The table lists the minimum direct gaps of 8 crystals that contain nitrogen, calculated with HSE06 in the unnamed code. Before these calculations, the crystal structures were relaxed with PBEsol. The mean atomic mass was not a calculated result but followed from the formula.

```
crystal,mean atomic mass (u),minimum direct gap (eV)
ScAl2N3 (P3m1),23,4.274
ScAl2InN4 (P-42m),34,3.789
Al5In3N8 (Pm),37,2.828
YSc2Ga2N5 (R-3m),39,2.751
InAlN2 (P3m1),42,1.730
Sc5InN6 (C2/m),35,1.562
AlIn3N4 (R3m),53,1.109
GaIn3N4 (R3m),59,0.816
```

Where the mean atomic mass was higher, the minimum direct gap was usually smaller. A counterexample was YSc2Ga2N5 compared with Sc5InN6. Its mean atomic mass of 39 u exceeded the 35 u of Sc5InN6, but its minimum direct gap of 2.751 eV was larger than the 1.562 eV of Sc5InN6. At the top of the range in minimum direct gap stood ScAl2N3 with 4.274 eV, and at the bottom GaIn3N4 with 0.816 eV. The mean minimum direct gap was 3.094 eV for the 4 crystals that contain scandium, against 1.621 eV for the rest.